Tabulated transverse speed of sound, formation energy, density and Young's modulus for crystals of space group P4/mmm

The transverse speed of sound, formation energy, density and Young's modulus of 14 crystals of space group P4/mmm were calculated with PET-OMat-S by means of UPET. The values are reported in the table below.

```
crystal      transverse speed of sound (km/s)  formation energy (eV/atom)  density (g/cm³)  Young's modulus (GPa)
NiPt2Os                                 2.393                        0.17           18.719                 282.87
MnFe6Co                                 3.207                        0.02            8.230                 216.65
TiAl4Ag2Mo                              2.405                       −0.01            6.075                  95.42
AlInAs2                                 2.268                       −0.05            5.675                  76.92
MnCoNi6                                 3.229                       −0.05            8.736                 234.09
PtWMo2                                  2.504                       −0.07           15.117                 253.30
TiAl5AgMo                               3.575                       −0.24            5.088                 164.96
AlGa4Co5                                2.808                       −0.34            8.382                 175.67
Ta3NbC4                                 3.727                       −0.61           12.585                 441.16
Al5Ni2PtRu2                             3.158                       −0.72            8.148                 210.95
CsSnI2Cl                                1.426                       −1.25            3.997                  21.17
HfNbN2                                  3.175                       −1.37           10.959                 291.86
HfTiN2                                  3.791                       −1.78            9.797                 357.96
Zr3HfN4                                 3.849                       −1.81            8.780                 330.47
```

In general, a higher transverse speed of sound is accompanied by a higher Young's modulus, although the relation is not strict. An exception is provided by TiAl5AgMo and NiPt2Os. The transverse speed of sound is higher for TiAl5AgMo, at 3.575 km/s compared with 2.393 km/s, yet the Young's modulus of TiAl5AgMo is lower, at 164.96 GPa compared with 282.87 GPa.